### Scandium-doped crystals: calculated substitution energy and change in volume per atom

We calculate the substitution energy and change in volume per atom of 10 scandium-doped crystals with MACE-MPA-0, using MACE, and collect the results in the table below.

<table>
<tr><th>crystal</th><th>crystal structure</th><th>defect</th><th>substitution energy (eV)</th><th>change in volume (%)</th></tr>
<tr><td>Au</td><td>fcc</td><td>Sc-doped, cell of 27 atoms</td><td>-2.465</td><td>0.31</td></tr>
<tr><td>Mg2InAgTe4</td><td>I-42m</td><td>Sc-doped, cell of 40 atoms</td><td>-1.410</td><td>0.04</td></tr>
<tr><td>HfN</td><td>rock salt</td><td>Sc-doped, cell of 32 atoms</td><td>-0.720</td><td>-0.21</td></tr>
<tr><td>ZnTe</td><td>zinc blende</td><td>Sc-doped, cell of 32 atoms</td><td>-0.705</td><td>0.73</td></tr>
<tr><td>Zr3CN2</td><td>P-3m1</td><td>Sc-doped, cell of 24 atoms</td><td>-0.604</td><td>-0.55</td></tr>
<tr><td>TiSiC2</td><td>P3m1</td><td>Sc-doped, cell of 36 atoms</td><td>0.297</td><td>1.32</td></tr>
<tr><td>Y3SiBrN4</td><td>P-43m</td><td>Sc-doped, cell of 36 atoms</td><td>0.395</td><td>-1.07</td></tr>
<tr><td>HfSiC2</td><td>Cm</td><td>Sc-doped, −1.5% biaxial strain in the (11-20) plane, cell of 32 atoms</td><td>0.656</td><td>-0.01</td></tr>
<tr><td>WSi2</td><td>I4/mmm</td><td>Sc-doped, cell of 27 atoms</td><td>0.691</td><td>1.21</td></tr>
<tr><td>BaZrO3</td><td>I4/mcm</td><td>Sc-doped, cell of 30 atoms</td><td>1.533</td><td>-0.20</td></tr>
</table>

If you sort by substitution energy, the changes in volume per atom come out with no clear pattern. Of all entries, Sc-doped BaZrO3 shows the highest substitution energy (1.533 eV) and Sc-doped Au the lowest (-2.465 eV). Split the table into the 4 crystals that contain silicon and the rest. The mean substitution energy is 0.510 eV in the first group and -0.728 eV in the second. All defects are neutral, and their energies refer to atoms exchanged with the pure elements.